### Computed density and elastic constant C44 of selected crystals of two elements

Calculations with PET-OMat-S in UPET 0.3.1 provided the density and elastic constant C44 of the 11 crystals of two elements in the table.

```
crystal     structure  density (g/cm³)  C44 (GPa)
NbB2           P6/mmm             6.78     214.56
Al2O3            R-3c             3.87     135.27
Mn3Fe5          Im-3m             8.25     122.65
Co3Au      Cu3Au type            12.26     116.10
CuRu3           P-6m2            11.26      95.22
BSb          wurtzite             6.00      71.54
PtSn        NiAs type            12.52      51.29
Cu6Au            R-3m            10.57      37.67
Mg2Ge    antifluorite             3.06      35.39
LiIn        CsCl type             5.12      30.30
SiPb3          P6_3mc             7.35       7.70
```

Sorting the crystals by density does not produce any clear ordering in elastic constant C44. Of the crystals in the table, PtSn has the highest density (12.52 g/cm³) and Mg2Ge the lowest density (3.06 g/cm³).